Listed here are the c-axis product of resistivity and mean free path, volume per atom and c-axis Drude plasma energy of 8 crystals of space group I4/mcm. All values were obtained from r2SCAN calculations run in the unnamed plane-wave code.

| crystal | c-axis product of resistivity and mean free path (×10⁻¹⁶ Ω m²) | volume per atom (Å³) | c-axis Drude plasma energy (eV) |
|---|---|---|---|
| Na2In | 8.1 | 31.7 | 8.202 |
| CoSn2 | 20.1 | 18.0 | 3.839 |
| Hf2Si | 12.4 | 18.5 | 4.737 |
| Na2Li | 12.5 | 32.9 | 6.003 |
| Zr2Ga | 9.0 | 20.3 | 5.012 |
| Sc2Co | 24.3 | 18.5 | 2.300 |
| Hf2Ni | 26.0 | 17.7 | 2.203 |
| In2Ir | 14.0 | 20.1 | 5.308 |

Volume per atom and c-axis Drude plasma energy follow each other loosely: the crystals with a larger volume per atom are mostly those with a higher c-axis Drude plasma energy. A counterexample is given by Na2Li and Na2In. Although Na2Li has the larger volume per atom (32.9 Å³ against 31.7 Å³), a lower c-axis Drude plasma energy is obtained for it (6.003 eV against 8.202 eV). The smallest volume per atom is obtained for Hf2Ni (17.7 Å³) and the largest volume per atom for Na2Li (32.9 Å³).